**Overview of Debye temperature, Poisson's ratio, shear modulus and density for crystals of 5 elements**

For 6 crystals of 5 elements, the table lists Debye temperature, Poisson's ratio, shear modulus and density. These are calculated values, obtained with PBE in VASP 6.6.1.

| crystal | structure | elastic Debye temperature (K) | Poisson's ratio | shear modulus (GPa) | density (g/cm³) |
|---|---|---|---|---|---|
| Al2Ga2Sb2AsP | Pm | 307.79 | 0.2533 | 32.93 | 4.32 |
| AlGaIn2As2P2 | Pmm2 | 316.50 | 0.2629 | 34.96 | 4.48 |
| Li2MgPbP2O8 | P-3 | 486.18 | 0.2667 | 49.84 | 4.64 |
| NaLiH4Cl2O2 | Cmcm | 366.05 | 0.2692 | 11.79 | 1.74 |
| Hf4SiGeSn2O16 | Pmmm | 524.55 | 0.2874 | 99.46 | 7.73 |
| ZrHfTiGeO8 | P2 | 423.41 | 0.3726 | 48.70 | 5.59 |

The density is highest for Hf4SiGeSn2O16, at 7.73 g/cm³, and lowest for NaLiH4Cl2O2, at 1.74 g/cm³. In most cases a higher shear modulus goes with a higher density, although there are exceptions. Li2MgPbP2O8 goes against this: its shear modulus is higher than that of ZrHfTiGeO8 (49.84 GPa against 48.70 GPa), yet its density is lower (4.64 g/cm³ against 5.59 g/cm³).